**Crystals that contain hafnium: minimum optical phonon frequency and formation energy**

This entry collects minimum optical phonon frequency and formation energy for 20 crystals that contain hafnium. None of the values is measured: I calculated all of them in the unnamed code with HSE06.

```
crystal              min. optical phonon at Γ (cm⁻¹)  formation energy (eV/atom)
HfCuN2 (P3m1)                                  71.79                     −0.5027
HfMo2N (Cmmm)                                  99.45                     −0.4177
Zr3HfCN3 (Pm-3m)                              170.49                     −1.6620
Hf2N (CdI2 type)                              117.70                     −1.2934
Hf2N2O (I4/mmm)                               170.64                     −2.3049
Hf2AlC (R-3m)                                 135.73                     −0.7550
Hf2AlN (R-3m)                                 102.44                     −1.0604
Hf2GaC (R-3m)                                 116.58                     −0.8372
Ba2HfSe2S2 (I4/mmm)                            57.54                     −2.1128
Hf2SiGeO8 (I-4m2)                             136.73                     −2.9845
HfTi3Ge2 (I4mm)                               106.36                     −0.6566
HfTa3C4 (Pmmm)                                 90.62                     −0.8382
HfTaGe (I4/mmm)                                96.46                     −0.6743
HfMoSi2C4 (P3m1)                               64.84                      0.1056
KSrHf2O6 (P4/mmm)                              41.84                     −2.9078
HfIn3N4 (Pm-3m)                               105.41                     −0.0658
HfTiO4 (I4_1md)                                21.56                     −3.3739
HfW2N (Cmmm)                                   99.73                     −0.2760
LaHfN2 (R-3m)                                 104.05                     −1.6405
HfTi2NbN4 (P4/mmm)                            115.90                     −1.6008
```

Knowing the formation energy of a crystal in this table tells little about its minimum optical phonon frequency. The minimum optical phonon frequency ranges from 21.56 cm⁻¹ for HfTiO4 to 170.64 cm⁻¹ for Hf2N2O.